All the values in the table below come from calculations, not measurements: PBEsol in the unnamed plane-wave code was used to work out the static permittivity and longitudinal speed of sound of 10 crystals of space group Cm.

| crystal | static relative permittivity | longitudinal speed of sound (km/s) |
|---|---|---|
| YScAlGaN4 | 29 | 6.067 |
| Al2InAsP2 | 12 | 5.843 |
| ScInN2 | 13 | 6.119 |
| Mg2Cd2Se3S | 9 | 4.089 |
| CuAg2Se2C3SN3 | 6 | 3.693 |
| Na2LiSc3N3Cl3 | 13 | 6.264 |
| Sc2SiSnO7 | 12 | 6.800 |
| CuAg2SeC3S2N3 | 6 | 3.879 |
| Mg2Cd2SeS3 | 8 | 4.544 |
| CaMg3Se4 | 7 | 3.926 |

Of the crystals in the table, Sc2SiSnO7 has the highest longitudinal speed of sound, at 6.800 km/s, and CuAg2Se2C3SN3 has the lowest, at 3.693 km/s. Broadly speaking, where the static permittivity is higher, the longitudinal speed of sound is higher as well. Compared with Sc2SiSnO7, YScAlGaN4 has the higher static permittivity (29 against 12), yet its longitudinal speed of sound of 6.067 km/s is lower than the 6.800 km/s of Sc2SiSnO7.